We start from a table of 8 sheets that contain hydrogen. For each one it gives the electron affinity, effective electron mass and band gap, as calculated with PBEsol in VASP.

| crystal | electron affinity (eV) | electron mass (mₑ) | band gap (eV) |
|---|---|---|---|
| Na2SnH6S6 | 3.0 | 1.009 | 2.7 |
| CaH2O2 | 1.1 | 0.744 | 3.7 |
| NiH2O2 | 1.4 | 0.712 | 0.8 |
| Na2SnH6Se6 | 3.5 | 0.596 | 1.9 |
| CaHCl | 2.6 | 0.592 | 3.8 |
| Na2SnH6O6 | 2.0 | 0.570 | 4.0 |
| CaHBr | 2.7 | 0.551 | 4.1 |
| CaHI | 2.7 | 0.454 | 3.8 |

Looking down the effective electron mass column, the largest value belongs to Na2SnH6S6 (1.009 mₑ) and the smallest to CaHI (0.454 mₑ). On the whole, the band gap decreases as the effective electron mass increases. A case that runs against it is Na2SnH6S6, whose effective electron mass of 1.009 mₑ exceeds the 0.712 mₑ of NiH2O2, while its band gap of 2.7 eV is larger than the value for NiH2O2, 0.8 eV. Look at Na2SnH6Se6 (effective electron mass 0.596 mₑ, band gap 1.9 eV) and CaHCl (effective electron mass 0.592 mₑ, band gap 3.8 eV): close in the one, clearly apart in the other.